**Band gaps of crystals of space group P-3m1**

This entry lists 12 crystals of space group P-3m1 together with their band gaps, which I obtained from PBE0@PBE calculations in GPAW. I used structures relaxed with PBE+D3(BJ) as input for these calculations. The column with mean atomic mass is taken from the formula, not from any calculation.

```
crystal     mean atomic mass (u)  band gap (eV)
GaInSe2                       86           1.76
WMoS4                         68           1.93
MgB2Cl8                       30           5.72
Sn2SeS3                       69           2.46
GeSn3Se6S2                    81           1.24
Pd3P2S8                       49           3.25
Al2SeS                        41           2.61
ZrHfSe4                       98           1.59
MgB2Br8                       62           4.03
Sn5Se2S8                      67           2.12
MgB2I8                        96           2.35
WMoSe4                        99           1.84
```

- Where the mean atomic mass is higher, the band gap tends to be smaller, with some exceptions.
- Compare WMoSe4 with GeSn3Se6S2: the first has the higher mean atomic mass (99 u against 81 u) and still the larger band gap (1.84 eV against 1.24 eV).
- The band gap ranges from 1.24 eV for GeSn3Se6S2 to 5.72 eV for MgB2Cl8.
- The series MgB2Cl8 5.72 eV, MgB2Br8 4.03 eV, MgB2I8 2.35 eV shows the band gap falling with each heavier element of the group.